**Point defects in crystals that contain aluminium with their computed outward shift of the neighbours, defect formation energy and maximum shift of a host atom**

The table below lists the outward shift of the neighbours, defect formation energy and maximum shift of a host atom of 12 point defects in crystals that contain aluminium. All values were calculated with MACE-MPA-0 in MACE 0.3.16.

```
crystal	crystal structure	defect	mean outward shift of neighbours (Å)	defect formation energy (eV)	max. shift of a host atom (Å)
Al4C3	C2/m	C vacancy (5-fold site), +1.2% biaxial strain in the (11-20) plane, cell of 27 atoms	0.071	0.78	0.259
Ti2AlCu	P4/mmm	Ti-on-Al antisite, cell of 32 atoms	0.020	1.27	0.046
AlGaF6	P4/mmm	Al-on-Ga antisite, cell of 32 atoms	-0.055	-3.79	0.057
AlIn2Cu3O6	P-3m1	Al vacancy, cell of 47 atoms	0.257	7.58	0.275
GaAlAs2	P3m1	Ga-on-As antisite (site 6 of 8), cell of 48 atoms	0.021	1.53	0.033
YAl2	cubic Laves	Y vacancy, cell of 23 atoms	-0.009	2.37	0.156
LaAlO3	Imma	La vacancy, cell of 39 atoms	0.101	11.42	0.246
Al2CdS4	spinel	Cd vacancy, cell of 27 atoms	-0.073	2.72	0.080
Al2AsP	P-4m2	P vacancy, cell of 31 atoms	-0.295	3.60	0.304
Al3SbAsP	P3m1	As vacancy, cell of 23 atoms	-0.401	3.28	0.509
AlInCu2O4	R-3m	Cu-on-Al antisite, cell of 32 atoms	0.126	5.72	0.136
Al2CS	R3m	S-on-C antisite, cell of 28 atoms	0.350	-0.80	0.393
```

Of all entries, the S-on-C antisite in Al2CS has the largest outward shift of the neighbours (0.350 Å) and the As vacancy in Al3SbAsP has the smallest outward shift of the neighbours (-0.401 Å). Knowing the defect formation energy of a crystal here tells you little about its outward shift of the neighbours, because the two do not track each other in any clear way. Among these crystals, 3 contain arsenic. Their mean outward shift of the neighbours is -0.225 Å, while the rest have a mean outward shift of the neighbours of 0.088 Å.